Calculated densities of crystals of space group Fddd

In this section I turn to 6 crystals of space group Fddd. Their densities, as listed below, come from calculations with LDA that I carried out in the unnamed plane-wave code. The column of mean atomic masses stands apart from the others: its values follow from the composition alone.

| crystal | density (g/cm³) | mean atomic mass (u) |
|---|---|---|
| S | 2.37 | 32 |
| TiSi2 | 4.27 | 35 |
| V | 6.66 | 51 |
| Nb | 8.84 | 93 |
| Ni | 9.61 | 59 |
| Mo | 10.41 | 96 |

No crystal in the table exceeds Mo in density (10.41 g/cm³), and none falls below S (2.37 g/cm³). I find that mean atomic mass and density tend to rise together: where the mean atomic mass is higher, the density is usually higher as well. I note an exception in Nb and Ni. Although Nb has a higher mean atomic mass (93 u) than Ni (59 u), its density of 8.84 g/cm³ is lower than the 9.61 g/cm³ found for Ni. I attribute the lower density of Nb to the room its atoms take up alone: 17.46 Å³ per atom, against 10.14 Å³ in Ni. This outweighs the greater mean atomic mass of Nb.